Calculated change in volume per atom, distance to the site's neighbours and maximum gap near the Fermi level for point defects in crystals that contain silver

The table below lists the change in volume per atom, distance to the site's neighbours and maximum gap near the Fermi level of 14 point defects in crystals that contain silver, calculated with PBE in VASP 6.6.1.

| crystal | crystal structure | defect | change in volume (%) | mean distance to neighbours (Å) | max. gap near the Fermi level (eV) |
|---|---|---|---|---|---|
| Cu3AgO2 | R-3m | Hg-doped, cell of 24 atoms | 3.18 | 2.6828 | 0.45 |
| Ag2O | P4_2/nnm | H-doped, −1.6% biaxial strain in the (001) plane, cell of 24 atoms | -3.00 | 1.8174 | 0.56 |
| Cs2InAgBr6 | I4/mmm | Cl-doped, cell of 30 atoms | -0.66 | 2.7397 | 0.41 |
| AlAgSeS | Cc | 25% Si | 1.06 | 2.3780 | 0.92 |
| Ga4Ag4TeSeS6 | P1 | 25% Mg | 1.28 | 2.4811 | 0.87 |
| Na2AgSb | Cmcm | 25% Ge | -2.85 | 2.5955 | 0.33 |
| HfAg4S4 | I-42m | P-doped, cell of 36 atoms | -0.08 | 2.4802 | 0.82 |
| LiAg3Cl4 | P-43m | 8.33% Mg | 0.42 | 2.3883 | 1.85 |
| Na4AgCl5 | Immm | Te-doped, cell of 30 atoms | 3.14 | 2.9721 | 2.11 |
| Ag4SO | P-43m | F-doped, cell of 24 atoms | 3.18 | 2.2778 | 0.30 |
| AgCl | R-3m | Zn-doped, −3% biaxial strain in the (111) plane, cell of 32 atoms | 1.29 | 2.5210 | 0.83 |
| AlAgO2 | R-3m | Ge-doped, cell of 28 atoms | 2.45 | 1.9406 | 0.99 |
| La3AgSiS7 | P6_3 | 7.14% P | 0.54 | 2.1809 | 1.52 |
| K2LiAgS2 | P-4m2 | Ba-doped, cell of 24 atoms | 3.89 | 3.3105 | 1.27 |

The maximum gap near the Fermi level ranges from 0.30 eV for F-doped Ag4SO to 2.11 eV for Te-doped Na4AgCl5. I don't see a clear connection between the change in volume per atom and the maximum gap near the Fermi level in these results.

With changes in volume per atom of 3.18 % and 3.14 %, Hg-doped Cu3AgO2 and Te-doped Na4AgCl5 hardly differ in this respect. In maximum gap near the Fermi level, though, they are clearly apart: 0.45 eV for Hg-doped Cu3AgO2 and 2.11 eV for Te-doped Na4AgCl5. Taking the 3 crystals that contain chlorine on their own, their maximum gap near the Fermi level averages 1.60 eV, against 0.77 eV for the rest.